### Crystals with the rock-salt structure: elastic constant C11, Young's modulus, mean nearest-neighbour distance and elastic constant C12

Below, 12 crystals with the rock-salt structure are listed together with their elastic constant C11, Young's modulus, mean nearest-neighbour distance and elastic constant C12. All values were computed in VASP 6.6.1 with r2SCAN.

| crystal | C11 (GPa) | Young's modulus (GPa) | mean nearest-neighbour distance (Å) | C12 (GPa) |
|---|---|---|---|---|
| YSb | 151.45 | 99 | 3.11 | 19.68 |
| PaN | 441.00 | 262 | 2.47 | 131.43 |
| SiGe | 184.34 | 92 | 2.60 | 43.58 |
| ZnO | 255.37 | 190 | 2.14 | 154.77 |
| LaO | 265.91 | 175 | 2.57 | 69.89 |
| TaSi | 407.00 | 206 | 2.57 | 50.92 |
| TiC | 536.15 | 464 | 2.17 | 128.26 |
| EuO | 217.23 | 159 | 2.52 | 54.05 |
| HfC | 537.09 | 474 | 2.32 | 111.62 |
| LaAs | 158.45 | 109 | 3.10 | 25.47 |
| ZrC | 475.15 | 414 | 2.36 | 108.59 |
| InSb | 118.43 | 53 | 3.04 | 22.59 |

YSb and ZnO mark the two ends of the mean nearest-neighbour distance range, at 3.11 Å and 2.14 Å respectively. A larger mean nearest-neighbour distance is, for most entries, accompanied by a lower elastic constant C12. One exception concerns PaN and HfC. The mean nearest-neighbour distance is larger for PaN (2.47 Å) than for HfC (2.32 Å), whereas the elastic constant C12 is higher for PaN (131.43 GPa) than for HfC (111.62 GPa).